Crystals of two elements: calculated Young's modulus, elastic constant C12 and mean nearest-neighbour distance

The table below lists the Young's modulus, elastic constant C12 and mean nearest-neighbour distance of 14 crystals of two elements, calculated with SevenNet-0 in SevenNet.

\begin{tabular}{lrrr}
\hline
crystal & Young's modulus (GPa) & C12 (GPa) & mean nearest-neighbour distance (Å) \\
\hline
YPt3 (Cu3Au type) & 123.22 & 146 & 2.9200 \\
Be2Ge (antifluorite) & 52.01 & 80 & 2.3571 \\
LiAg (CsCl type) & 15.31 & 40 & 2.7576 \\
Nb7Pt6 (R-3m) & 69.97 & 174 & 2.6712 \\
LiHf5 (P-62m) & 42.67 & 78 & 2.9817 \\
AlCo (P2\_13) & 123.06 & 118 & 2.4255 \\
MgAu (CsCl type) & 33.94 & 81 & 2.8641 \\
RhTe (NiAs type) & 65.92 & 111 & 2.7516 \\
Al2Ni (antifluorite) & 115.32 & 95 & 2.4373 \\
Ta6In5 (P6\_3/mmc) & 83.37 & 101 & 2.8381 \\
HfC (zinc blende) & 94.41 & 145 & 2.1838 \\
ZrFe2 (cubic Laves) & 143.95 & 115 & 2.6358 \\
Cu7Ir (P-6m2) & 78.31 & 121 & 2.3867 \\
MoB2 (P6\_3/mmc) & 315.74 & 214 & 1.9429 \\
\hline
\end{tabular}

The highest elastic constant C12 in the table, 214 GPa, is found for MoB2. At the other end, LiAg has the lowest elastic constant C12, 40 GPa. Sorting the table by Young's modulus shows the elastic constant C12 mostly increasing along with it. ZrFe2 goes against the trend when set beside Nb7Pt6. Its Young's modulus is higher, 143.95 GPa against 69.97 GPa, while its elastic constant C12 is lower, 115 GPa against 174 GPa.